### Computed mean nearest-neighbour distance and Young's modulus for crystals of three elements

The table lists the mean nearest-neighbour distance and Young's modulus of 9 crystals of three elements. All values were calculated with SevenNet-0+D3(BJ) in SevenNet 0.13.0.

| crystal | structure | mean nearest-neighbour distance (Å) | Young's modulus (GPa) |
|---|---|---|---|
| SnSiO4 | Pmmm | 1.878 | 283.76 |
| GaInO3 | R-3 | 1.997 | 170.46 |
| MgHf2O5 | Cmcm | 2.020 | 156.19 |
| Mo4Te3Se5 | Pm | 2.570 | 45.17 |
| Bi3SbSe6 | R3m | 2.884 | 41.10 |
| Sn3Se2S4 | C2/m | 2.607 | 38.28 |
| SrTl2O2 | R-3m | 2.566 | 32.32 |
| ZrHfCl8 | P2 | 2.397 | 15.69 |
| ZrHfI8 | P2 | 2.786 | 14.72 |

Where the Young's modulus is higher, the mean nearest-neighbour distance is usually smaller. Bi3SbSe6 and ZrHfCl8 run the other way. The Young's modulus of Bi3SbSe6, at 41.10 GPa, is higher than the 15.69 GPa of ZrHfCl8, yet the mean nearest-neighbour distance of Bi3SbSe6 is larger, at 2.884 Å against 2.397 Å.